Computed values of densities of states near the Fermi level for crystals that contain indium

The table below lists the densities of states near the Fermi level of 13 crystals that contain indium, as I calculated them with RPBE in GPAW. The crystal structures come from an earlier relaxation with r2SCAN. The mean atomic mass in the table is not a calculated result. It follows from the formula.

| crystal | mean atomic mass (u) | DOS within 0.2 eV of the Fermi level (states/eV per atom) |
|---|---|---|
| GaInP2 (R-3m) | 61.6 | 0.538 |
| AlInSbN (P3m1) | 69.4 | 0.209 |
| InS (Pnma) | 73.4 | 0.212 |
| InS (rock salt) | 73.4 | 0.494 |
| InS (zinc blende) | 73.4 | 0.583 |
| GaInSbN (P3m1) | 80.1 | 0.191 |
| GaInAs2 (R-3m) | 83.6 | 0.551 |
| LiInAg2 (Heusler) | 84.4 | 0.280 |
| GaInSb2 (R-3m) | 107.0 | 0.595 |
| InAuPdSn (F-43m) | 134.2 | 0.520 |
| InAuPdSb (F-43m) | 135.0 | 0.758 |
| GaInBi2 (R-3m) | 150.6 | 0.610 |
| InAuPdBi (F-43m) | 156.8 | 0.842 |

The density of states near the Fermi level ranges from 0.191 states/eV per atom for GaInSbN to 0.842 states/eV per atom for InAuPdBi. The density of states near the Fermi level tends to grow with the mean atomic mass, with some exceptions. The tendency does not hold for GaInSbN and GaInP2. The mean atomic mass of GaInSbN is higher (80.1 u against 61.6 u), but its density of states near the Fermi level (0.191 states/eV per atom) is lower than that of GaInP2 (0.538 states/eV per atom). The tendency likewise fails for LiInAg2 and InS (zinc blende). With 84.4 u, LiInAg2 has the higher mean atomic mass of the two (InS (zinc blende): 73.4 u), and still its density of states near the Fermi level of 0.280 states/eV per atom is lower than the 0.583 states/eV per atom of InS (zinc blende). The density of states near the Fermi level grows steadily as the changing element moves down its group (GaInP2 0.538 states/eV per atom, GaInAs2 0.551 states/eV per atom, GaInSb2 0.595 states/eV per atom, GaInBi2 0.610 states/eV per atom). The crystals GaInAs2 and LiInAg2 have nearly the same mean atomic mass (83.6 u and 84.4 u), but their density of states near the Fermi level differs clearly: 0.551 states/eV per atom against 0.280 states/eV per atom.